# Table of lattice parameter c and longitudinal speed of sound for crystals of space group C2/m that contain rhodium

The table lists the lattice parameter c and longitudinal speed of sound of 8 crystals of space group C2/m that contain rhodium, as calculated with SevenNet-l3i5 in SevenNet.

| crystal | c (Å) | longitudinal speed of sound (km/s) |
|---|---|---|
| CoAu2Rh | 4.781 | 3.99 |
| CoPd2Rh | 4.708 | 5.12 |
| CoRhIr2 | 4.665 | 5.14 |
| Co2Rh3Ru | 4.570 | 5.16 |
| NaLi2Rh3O6 | 5.252 | 5.63 |
| Co5Rh | 6.999 | 5.74 |
| Na2LiRh3O6 | 5.378 | 5.78 |
| CoNi2Rh | 4.401 | 6.22 |

Among these crystals, the lattice parameter c of Co5Rh is the largest, at 6.999 Å. That of CoNi2Rh is the smallest, at 4.401 Å. Knowing the longitudinal speed of sound of a crystal in this table gives no clear indication of its lattice parameter c. Although the longitudinal speed of sound of Co5Rh (5.74 km/s) is close to that of Na2LiRh3O6 (5.78 km/s), their lattice parameter c differs clearly: 6.999 Å against 5.378 Å.